# Sheets that contain chlorine, energy above the bulk, ionisation energy, band gap and mean nearest-neighbour distance

For 16 sheets that contain chlorine I calculated the energy above the bulk, ionisation energy, band gap and mean nearest-neighbour distance with rev-vdW-DF2, running the calculations in VASP 6.6.1. The table lists the results.

```
crystal           form  energy above the bulk (J/m²)  ionisation energy (eV)  band gap (eV)  mean nearest-neighbour distance (Å)
BeCl2         3 layers                           0.3                    7.77           5.84                               2.2593
CoIrCl6       2 layers                           0.2                    6.43           0.91                               2.2689
AlCl3     single layer                           0.2                    8.05           5.53                               2.3332
MnGeCl6   single layer                           0.2                    6.42           0.80                               2.3527
TiNiCl6   single layer                           0.2                    7.02           1.22                               2.3546
NiCl2     single layer                           0.2                    6.65           0.96                               2.3841
FeCl3     single layer                           0.2                    7.23           0.24                               2.3884
MnNi2Cl6      2 layers                           0.2                    6.27           0.47                               2.4038
ScFeCl6   single layer                           0.2                    7.52           0.64                               2.4083
ZnCl2         2 layers                           0.2                    7.95           4.25                               2.4728
Zn3CdCl8      2 layers                           0.2                    7.96           3.99                               2.4971
MgCl2         4 layers                           0.2                    8.17           5.55                               2.5073
GeSnPCl       2 layers                           0.3                    5.74           1.00                               2.5246
MnCdCl4   single layer                           0.2                    6.56           1.89                               2.5588
BiClO     single layer                           0.4                    7.63           2.75                               2.5722
CdCl2         2 layers                           0.2                    8.12           3.61                               2.6558
```

The band gap is largest for BeCl2, at 5.84 eV, and smallest for FeCl3, at 0.24 eV. Most crystals with a higher ionisation energy also come out with a larger band gap.

This does not hold for FeCl3 and GeSnPCl: FeCl3 has the higher ionisation energy of the two, 7.23 eV against 5.74 eV, and still the smaller band gap, 0.24 eV against 1.00 eV. For the 3 crystals that contain nickel, the band gap averages 0.88 eV, against 2.85 eV for the remaining ones.